**Crystals that contain oxygen: volume per atom, minimum optical phonon frequency and density**

The table lists the volume per atom, minimum optical phonon frequency and density of 14 crystals that contain oxygen, calculated with SevenNet-l3i5 in SevenNet.

| crystal | structure | volume per atom (Å³) | min. optical phonon at Γ (cm⁻¹) | density (g/cm³) |
|---|---|---|---|---|
| BaTi2SnO6 | P4/mmm | 12.8 | −231 | 5.8 |
| InNO4 | P3_221 | 10.7 | −60 | 5.0 |
| GdInO3 | C2/m | 14.9 | 56 | 7.1 |
| Zr4HfO10 | Immm | 11.3 | −155 | 6.9 |
| Hf2TiRuO8 | P2 | 11.5 | 98 | 7.6 |
| La2CrNiO6 | R-3 | 12.1 | −36 | 6.7 |
| Ca2In2O5 | Ima2 | 14.7 | 29 | 4.9 |
| HfTa3O8 | Immm | 12.2 | 61 | 9.6 |
| Zr2TiWO8 | Pm | 12.4 | −200 | 6.0 |
| WMoO6 | Cmm2 | 14.6 | −26 | 5.4 |
| SrLa2TiO6 | R32 | 17.6 | −239 | 4.8 |
| NaScZr2O6 | Pmm2 | 14.5 | −85 | 4.0 |
| Ba2TaSnO6 | P4/mmm | 14.7 | 78 | 7.5 |
| La3LuO6 | Cm | 16.0 | 65 | 7.1 |

The minimum optical phonon frequency ranges from −239 cm⁻¹ for SrLa2TiO6 to 98 cm⁻¹ for Hf2TiRuO8. Crystals with a higher density mostly have a higher minimum optical phonon frequency as well. Exceptions exist. For Zr4HfO10, the density is 6.9 g/cm³ and the minimum optical phonon frequency −155 cm⁻¹, for Ca2In2O5 they are 4.9 g/cm³ and 29 cm⁻¹, so the density of Zr4HfO10 is higher while its minimum optical phonon frequency is lower. The mean minimum optical phonon frequency is −143 cm⁻¹ among the 4 crystals that contain titanium and −7 cm⁻¹ among the rest. A phonon frequency given here as negative is imaginary. The structure in question is therefore not stable in this form.